# Surface energy, electron affinity and band gap for films with (001) faces

Here we look at 8 films with (001) faces. For each one, the table gives the surface energy, electron affinity and band gap, calculated with PBE using VASP.

| crystal | crystal structure | film | surface energy (J/m²) | electron affinity (eV) | band gap (eV) |
|---|---|---|---|---|---|
| BaZrS3(001) | Pnma | 14.1 Å | 0.48 | 4.6 | 1.081 |
| NaVO3(001) | C2/c | 11.2 Å | 0.42 | 4.0 | 2.916 |
| CaWO4(001) | I4_1/a | 11.5 Å | 0.41 | 3.7 | 3.944 |
| LiH(001) | rock salt | 10.1 Å | 0.32 | 1.7 | 2.340 |
| KF(001) | rock salt | 10.8 Å | 0.18 | 0.8 | 5.136 |
| LiCl(001) | rock salt | 15.4 Å | 0.12 | 1.2 | 5.885 |
| KI(001) | rock salt | 10.8 Å | 0.08 | 1.8 | 3.911 |
| CsI3(001) | Pnma | 10.5 Å | 0.05 | 4.1 | 1.954 |

There is a tendency here: a larger electron affinity usually goes along with a smaller band gap. The trend is not followed by CaWO4(001) and LiH(001). The electron affinity of CaWO4(001) is larger (3.7 eV, against 1.7 eV for LiH(001)), while the band gap of CaWO4(001), at 3.944 eV, is larger than the 2.340 eV of LiH(001). Of all the crystals in the table, BaZrS3(001) has the largest electron affinity, 4.6 eV, and KF(001) has the smallest, 0.8 eV.